How crystals that contain selenium compare in elastic constant C33 and elastic constant C11

For 10 crystals that contain selenium, we calculated the elastic constant C33 and elastic constant C11 with PET-OMat-S, using UPET 0.3.1, and gathered the results in the table.

| crystal | C33 (GPa) | C11 (GPa) |
|---|---|---|
| Na6SeC (R-3m) | 7.38 | 30.6 |
| Ag3AsSe4 (I-42m) | 53.07 | 54.3 |
| Mg7Te5Se2 (R3m) | 64.27 | 55.7 |
| Hg8Te3SeS4 (P3m1) | 69.14 | 57.2 |
| MgHgSe2 (P3m1) | 70.76 | 65.0 |
| LuTlSe2 (R-3m) | 72.89 | 74.5 |
| Zn7Se3S4 (R3m) | 123.79 | 105.9 |
| Sc2Te2Se (P-6m2) | 128.72 | 76.9 |
| TiCrSe2 (P-3m1) | 131.00 | 114.8 |
| In2SeN (R-3m) | 160.74 | 134.5 |

Of all the crystals here, In2SeN has the highest elastic constant C11 (134.5 GPa) and Na6SeC the lowest (30.6 GPa). The elastic constant C33 generally follows the elastic constant C11. Crystals with a higher elastic constant C11 mostly show a higher elastic constant C33, even if not all of them do. Not every crystal fits. Zn7Se3S4 has an elastic constant C11 of 105.9 GPa and Sc2Te2Se one of 76.9 GPa, so the elastic constant C11 of Zn7Se3S4 is higher. Yet the elastic constant C33 of Zn7Se3S4 is lower: 123.79 GPa against 128.72 GPa.